# Computed change in volume per atom and distance to the site's neighbours of point defects in crystals that contain carbon

This table covers 16 point defects in crystals that contain carbon. Its columns show the change in volume per atom and distance to the site's neighbours. Each value is the result of a calculation with PBEsol, done in VASP.

```
crystal     crystal structure                      defect  change in volume (%)  mean distance to neighbours (Å)
ScZr2CN2                 P3m1                      25% Nb                 -2.56                           2.2329
Si6SnC                     P1  Mg-doped, cell of 32 atoms                 -2.04                           2.7334
Ti4AlAsC2               P-6m2  Si-doped, cell of 32 atoms                 -1.10                           2.9424
Ti6CN5                   P2/m                     8.33% V                 -0.82                           2.0963
HfTi3C2N2              P4/mmm  Ru-doped, cell of 32 atoms                 -0.25                           2.2040
ZrTa4C5                  R-3m  Hf-doped, cell of 40 atoms                 -0.20                           2.2856
TiWCS                   P-6m2  Mo-doped, cell of 32 atoms                  0.00                           2.1258
Hf4CN2                  I-4m2   B-doped, cell of 35 atoms                  1.14                           2.3082
Ti4TaAl2C3                R3m  Cl-doped, cell of 40 atoms                  1.16                           2.2715
ZrHf2C3                  P2/m                     16.7% B                  1.74                           2.3676
SiC                        Cm                    8.33% Sb                  3.13                           2.1081
WMo3C4                  P-6m2   P-doped, cell of 24 atoms                  3.25                           2.2964
TaNbCN                   P3m1                    11.1% Se                  3.54                           2.4288
Si2C3                    R-3m                     16.7% B                  3.55                           1.9567
LiCSN                  P6_3mc  Pb-doped, cell of 32 atoms                  7.00                           2.3110
MgBC                    P-6m2                    12.5% Cl                 44.83                           1.8415
```

MgBC with 12.5% Cl has the largest change in volume per atom in the table, at 44.83 %. ScZr2CN2 with 25% Nb has the smallest, at -2.56 %. Knowing the change in volume per atom of a crystal in this table tells you little about its distance to the site's neighbours.